# Crystals of space group Cm: minimum optical phonon frequency, formation energy and Young's modulus

The rows hold 9 crystals of space group Cm. Their minimum optical phonon frequency, formation energy and Young's modulus are calculated values, obtained with PET-MAD-S 1.6 in UPET. The mean atomic masses need no calculation. The formulas fix them.

```json
[
  {"crystal": "Si11Ge", "mean atomic mass (u)": 32, "min. optical phonon at Γ (cm⁻¹)": 101.41, "formation energy (eV/atom)": 0.001, "Young's modulus (GPa)": 135.3},
  {"crystal": "ScGaIn4N6", "mean atomic mass (u)": 55, "min. optical phonon at Γ (cm⁻¹)": 99.40, "formation energy (eV/atom)": -0.490, "Young's modulus (GPa)": 155.3},
  {"crystal": "Ge9C", "mean atomic mass (u)": 67, "min. optical phonon at Γ (cm⁻¹)": 74.51, "formation energy (eV/atom)": 0.218, "Young's modulus (GPa)": 121.5},
  {"crystal": "Al3In3As5P", "mean atomic mass (u)": 69, "min. optical phonon at Γ (cm⁻¹)": 48.19, "formation energy (eV/atom)": -0.487, "Young's modulus (GPa)": 84.3},
  {"crystal": "BaMgI2F2", "mean atomic mass (u)": 76, "min. optical phonon at Γ (cm⁻¹)": 34.95, "formation energy (eV/atom)": -2.854, "Young's modulus (GPa)": 29.1},
  {"crystal": "MgIn2As", "mean atomic mass (u)": 82, "min. optical phonon at Γ (cm⁻¹)": 34.96, "formation energy (eV/atom)": -0.200, "Young's modulus (GPa)": 35.3},
  {"crystal": "In4SbAsP2", "mean atomic mass (u)": 90, "min. optical phonon at Γ (cm⁻¹)": 43.05, "formation energy (eV/atom)": -0.304, "Young's modulus (GPa)": 65.5},
  {"crystal": "Ta2W3CN4", "mean atomic mass (u)": 98, "min. optical phonon at Γ (cm⁻¹)": 104.18, "formation energy (eV/atom)": -0.656, "Young's modulus (GPa)": 421.9},
  {"crystal": "Pt6Te5S", "mean atomic mass (u)": 153, "min. optical phonon at Γ (cm⁻¹)": 70.02, "formation energy (eV/atom)": -0.374, "Young's modulus (GPa)": 66.1}
]
```

No crystal in the table exceeds Ta2W3CN4 in Young's modulus, at 421.9 GPa. None falls below BaMgI2F2, at 29.1 GPa. Crystals with a higher Young's modulus tend to have a higher minimum optical phonon frequency. ScGaIn4N6 and Si11Ge go against this. ScGaIn4N6 has the higher Young's modulus (155.3 GPa against 135.3 GPa) but the lower minimum optical phonon frequency (99.40 cm⁻¹ against 101.41 cm⁻¹).